### Calculated change in volume per atom and distance to the site's neighbours of point defects in crystals that contain tungsten

I have now computed change in volume per atom and distance to the site's neighbours for 14 point defects in crystals that contain tungsten with PET-OMat-S+D3(BJ), running UPET 0.3.1, and the results are collected in the following table.

```
crystal,crystal structure,defect,change in volume (%),mean distance to neighbours (Å)
W3MoSe3S5,Cm,10% P,-0.44,2.4496
W3MoS8,Pmm2,"Se-doped, cell of 24 atoms",0.84,2.5244
WSeS,P3m1,16.7% Bi,2.11,2.9648
W4SeS7,Pm,12.5% Ga,1.13,2.4407
W3MoSe8,Pmm2,"P-doped, cell of 24 atoms",-0.91,2.4469
W4Te3S5,P3m1,"Nb-doped, cell of 36 atoms",0.12,2.4814
WMoTeSe3,P3m1,"P-doped, cell of 24 atoms",-1.72,2.4484
WMoSe2S2,P3m1,12.5% Sb,1.15,2.7663
W2TeSe3,Pmn2_1,8.33% I,1.83,2.7513
WTeSe,P3m1,"Sc-doped, cell of 36 atoms",0.83,2.6442
WMo3Se3S5,Pm,"As-doped, cell of 24 atoms",-0.78,2.5674
W2SeS3,P3m1,16.7% Cl,0.28,2.5698
W2Mo2Se7S,Cm,"P-doped, cell of 24 atoms",-0.94,2.4386
WMoSe3S,P3m1,"Ga-doped, cell of 36 atoms",0.90,2.5219
```

As far as I can see, the distance to the site's neighbours tends to follow the change in volume per atom: where the change in volume per atom is larger, the distance to the site's neighbours is usually larger too. The trend does not hold for W4SeS7 with 12.5% Ga and As-doped WMo3Se3S5. Although the change in volume per atom of W4SeS7 with 12.5% Ga is larger (1.13 % compared with −0.78 %), its distance to the site's neighbours of 2.4407 Å is smaller than the 2.5674 Å of As-doped WMo3Se3S5. Among these results, P-doped W2Mo2Se7S has the smallest distance to the site's neighbours (2.4386 Å) and WSeS with 16.7% Bi the largest distance to the site's neighbours (2.9648 Å).